**Computed minimum direct gap and ionisation energy of sheets that contain selenium**

Calculated minimum direct gap and ionisation energy are given here for 11 sheets that contain selenium. The method is optB88-vdW, and the program is VASP. The crystal structures had been relaxed beforehand with PBE+D3(BJ).

| crystal | form | minimum direct gap (eV) | ionisation energy (eV) |
|---|---|---|---|
| GeSnSe4 | single layer | 0.34 | 5.95 |
| InBiSe3 | 2 layers | 0.52 | 5.91 |
| PtSnSe4 | 2 layers | 0.71 | 5.59 |
| Bi2Se3 | 3 layers | 0.39 | 5.74 |
| Sb2Se3 | single layer | 0.94 | 5.65 |
| Ta2GaBiSe8 | 2 layers | 0.82 | 5.66 |
| WSe2 | 2 layers | 1.62 | 5.20 |
| InSe | 3 layers | 0.80 | 5.71 |
| ZrHfSe4 | 2 layers | 0.33 | 5.70 |
| WMoTe2Se2 | single layer | 1.31 | 5.13 |
| Mo2SeS3 | 2 layers | 1.58 | 5.22 |

The table shows a tendency. As the minimum direct gap grows, the ionisation energy mostly falls. The tendency fails for InBiSe3 and ZrHfSe4. The minimum direct gap is 0.52 eV for InBiSe3 and 0.33 eV for ZrHfSe4. The ionisation energy is 5.91 eV for InBiSe3 and 5.70 eV for ZrHfSe4, so that of InBiSe3 is higher. At 1.62 eV, WSe2 has the largest minimum direct gap in the table. At the other end stands ZrHfSe4, with 0.33 eV.